# Calculated lattice parameter b, lattice parameter c and product of resistivity and mean free path for crystals of space group Pmmn

Calculations with PBEsol in VASP 6.6.1 gave lattice parameter b, lattice parameter c and product of resistivity and mean free path for 13 crystals of space group Pmmn, as tabulated below.

| crystal | b (Å) | c (Å) | resistivity × mean free path (×10⁻¹⁶ Ω m²) |
|---|---|---|---|
| RhIr | 3.80 | 5.38 | 4.29 |
| NiPd | 3.59 | 5.31 | 5.68 |
| NiPt | 3.69 | 5.25 | 5.82 |
| PdIr | 3.83 | 5.46 | 6.23 |
| CuRh | 3.67 | 5.20 | 6.55 |
| CoCu | 3.48 | 5.02 | 7.04 |
| FeNi | 3.42 | 5.07 | 7.58 |
| CuIr | 3.74 | 5.20 | 7.60 |
| CuAg | 4.46 | 4.68 | 7.80 |
| CuPt | 3.77 | 5.29 | 8.09 |
| RuC2 | 4.33 | 5.02 | 10.04 |
| AgPd | 4.60 | 4.81 | 10.48 |
| RuB2 | 4.63 | 4.02 | 18.96 |

Product of resistivity and mean free path is largest for RuB2 (18.96 ×10⁻¹⁶ Ω m²) and smallest for RhIr (4.29 ×10⁻¹⁶ Ω m²). In most pairs of crystals, the one with the larger product of resistivity and mean free path has the smaller lattice parameter c. CuPt and CoCu run against this tendency. CuPt has the larger product of resistivity and mean free path, 8.09 ×10⁻¹⁶ Ω m² against 7.04 ×10⁻¹⁶ Ω m², yet its lattice parameter c is larger: 5.29 Å against 5.02 Å. Another exception: PdIr has a larger product of resistivity and mean free path than NiPd (6.23 ×10⁻¹⁶ Ω m² versus 5.68 ×10⁻¹⁶ Ω m²), while its lattice parameter c is larger (5.46 Å versus 5.31 Å).